Computed density, mean nearest-neighbour distance and band gap for crystals of space group R3m that contain arsenic

In VASP, with r2SCAN+D3(BJ), the density, mean nearest-neighbour distance and band gap were calculated for 13 crystals of space group R3m that contain arsenic, and the table reports the results. The column of mean atomic mass needs no calculation, since it follows from the formula.

```
crystal	mean atomic mass (u)	density (g/cm³)	mean nearest-neighbour distance (Å)	band gap (eV)
Ga5Sb3As2	86.4	5.51	2.5314	0.00
Al2AsP	40.0	3.11	2.3821	1.69
InBAsP	57.9	5.32	2.1359	0.00
AlIn4As3P2	77.3	4.97	2.5342	0.76
AlGa2InAs4	72.6	5.06	2.4609	0.76
GaInAs2	83.6	5.50	2.4919	0.17
GaBAsP	46.6	4.62	2.1487	0.22
Bi7As	192.2	9.33	2.9333	0.00
AlIn3As4	83.9	5.23	2.5564	0.59
BiAsTe2Se	123.6	6.97	2.9166	0.43
SiPbAs2	96.3	5.54	2.4418	0.19
Bi3As5	125.2	7.78	2.6522	0.00
AlIn4Sb2As3	95.5	5.37	2.6156	0.00
```

Among these crystals, Bi7As has the highest density, at 9.33 g/cm³, while Al2AsP has the lowest, at 3.11 g/cm³. In general, a higher density goes with a higher mean atomic mass in this table. The tendency does not hold for InBAsP and AlIn4As3P2. Of the two, InBAsP has the higher density (5.32 g/cm³ against 4.97 g/cm³), while its mean atomic mass is lower: 57.9 u against 77.3 u. Although its atoms are heavier, AlIn4As3P2 is the less dense of the two because they take up more room, with a volume per atom of 25.8 Å³ against 18.1 Å³ for InBAsP.